# Crystals of space group P4/mmm: minimum direct gaps

For 17 crystals of space group P4/mmm, minimum direct gaps were computed at the PBEsol level with FLEUR, as listed below. All geometries come from a prior relaxation with LDA. Unlike the other columns, mean atomic mass follows directly from the formula.

```
crystal    minimum direct gap (eV)  mean atomic mass (u)
Mg2ZrSnO6                      1.0                  35.5
CsPbBr2Cl                      1.3                 107.1
ZrGe2SnO6                      1.7                  45.1
BaSrTi2O6                      1.9                  41.7
Ba2HfPbO6                      2.0                  75.6
KLaTi2O6                       2.1                  37.0
Ba2ZrPbO6                      2.1                  66.9
Ba2TiSnO6                      2.1                  53.7
KLaSn2O6                       2.4                  51.1
Ba2HfTiO6                      2.5                  59.7
KNaH2                          2.5                  16.0
La2ScGaO6                      2.8                  48.8
La2ScAlO6                      2.8                  44.6
MgZnO2                         3.1                  30.4
Ba2ZrHfO6                      3.5                  64.0
Ca2ZrSnO6                      3.8                  38.6
Sr2ZrSnO6                      4.0                  48.1
```

The minimum direct gap ranges from 1.0 eV for Mg2ZrSnO6 to 4.0 eV for Sr2ZrSnO6. Sorting by minimum direct gap gives no recognizable pattern in mean atomic mass. Mean minimum direct gap: 1.8 eV for the 3 entries that contain lead, 2.6 eV for the rest.